Collected below are the band gap and effective electron mass of 7 crystals that contain germanium, obtained from vdW-DF-cx calculations carried out with SIESTA. Relaxation of the crystal structures had been carried out with PBEsol before the present calculations.

```
crystal    structure  band gap (eV)  electron mass (mₑ)
Ge2SnN4           Pm          1.129                0.19
SiGeSn2O8        I-4          1.467                0.20
Cs2GePbI6      Fm-3m          0.722                0.11
Ge3Sn3N8          R3          0.744                0.14
Y2SiGeO7          Cm          4.536                0.48
ZrGeO4          Cmmm          1.254                0.36
MgGeN2        Pna2_1          2.855                0.24
```

Of the crystals listed, Y2SiGeO7 has the largest effective electron mass, at 0.48 mₑ, and Cs2GePbI6 the smallest, at 0.11 mₑ. Crystals with a larger band gap tend to have a larger effective electron mass as well. The tendency is not without exceptions. Thus SiGeSn2O8 has a larger band gap than ZrGeO4 (1.467 eV against 1.254 eV), yet its effective electron mass is smaller: 0.20 mₑ compared with 0.36 mₑ. Taken together, the 3 crystals that contain oxygen reach a mean effective electron mass of 0.35 mₑ. For the remaining crystals the mean is 0.17 mₑ.